Worked example with crystals of space group P4/mmm that contain cobalt and their lattice parameter a and density

We calculated the lattice parameter a and density for 6 crystals of space group P4/mmm that contain cobalt and collected the results in the table below. The method was LAK, and the program was VASP. The column with the mean atomic mass was taken from the formulas, not from the calculations.

| crystal | mean atomic mass (u) | a (Å) | density (g/cm³) |
|---|---|---|---|
| TiTa2Co9 | 78 | 3.6384 | 10.825 |
| NbCo2Ru | 78 | 3.7629 | 9.665 |
| CoPdSi4 | 46 | 3.7797 | 5.371 |
| CoNiSi4 | 38 | 3.7957 | 4.949 |
| CoIrSi4 | 61 | 3.8222 | 7.226 |
| CoPtSi4 | 61 | 3.8379 | 7.120 |

When we sorted the crystals by density, the mean atomic mass mostly rose along with it: where the density was higher, the mean atomic mass was usually higher too. The density was highest for TiTa2Co9 at 10.825 g/cm³ and lowest for CoNiSi4 at 4.949 g/cm³. For the series CoNiSi4 4.949 g/cm³, CoPdSi4 5.371 g/cm³, CoPtSi4 7.120 g/cm³, we replaced one element by the next one down its group. The density went up at every step.